**Results for crystals of two elements: Poisson's ratio, estimated Vickers hardness and elastic constant C44**

Listed below are the Poisson's ratio, estimated Vickers hardness and elastic constant C44 of 6 crystals of two elements. The numbers come from calculations with PET-OMat-S+D3(BJ) as the method and UPET as the code. The mean atomic mass in the table is not a calculated result but follows directly from the formula.

```
crystal,Poisson's ratio,estimated Vickers hardness (GPa),C44 (GPa),mean atomic mass (u)
InSb (wurtzite),0.306,2.5,14,118.3
InAs (wurtzite),0.298,3.7,21,94.9
InP (wurtzite),0.290,4.7,26,72.9
AlSb (zinc blende),0.277,4.3,37,74.4
AlAs (Pa-3),0.271,5.8,39,51.0
AlN (wurtzite),0.239,18.7,111,20.5
```

Sorted by Poisson's ratio, the crystals stand in exactly the reverse of their order by elastic constant C44, without exception. A mean elastic constant C44 of 20 GPa is found for the 3 crystals that contain indium, compared with 62 GPa for all others. The highest elastic constant C44 in this set belongs to AlN (111 GPa) and the lowest to InSb (14 GPa).